**Calculated minimum direct gaps of crystals of space group R3m**

The 11 crystals of space group R3m below are listed with their minimum direct gaps, computed by PBE in PySCF 2.15.1. The geometries were taken from a prior relaxation with PBEsol. Mean atomic mass: computed from the formula, independent of the calculations.

```
crystal    minimum direct gap (eV)  mean atomic mass (u)
BaSrZr2O6                    3.312                    50
ZrSnO3                       2.776                    52
ZrTiPb2O6                    2.769                    65
AlInP2                       1.613                    51
Zn2SeS                       1.548                    60
Tl3SbS3                      1.191                   119
CdPbSeS                      0.887                   108
AlIn4AsP4                    0.575                    69
GeSnTeSe                     0.251                    99
CdHgS2                       0.212                    94
TlBiTeSe                     0.202                   155
```

Extremes of minimum direct gap: maximum 3.312 eV (BaSrZr2O6), minimum 0.202 eV (TlBiTeSe). The table shows a broad inverse relation between minimum direct gap and mean atomic mass: a larger minimum direct gap usually accompanies a lower mean atomic mass.

A deviation: Tl3SbS3 has minimum direct gap 1.191 eV and mean atomic mass 119 u, while CdHgS2 has minimum direct gap 0.212 eV and mean atomic mass 94 u. Although the minimum direct gap of Tl3SbS3 is larger, its mean atomic mass is higher. The 3 crystals that contain zirconium have a mean minimum direct gap of 2.952 eV, the remaining ones 0.810 eV.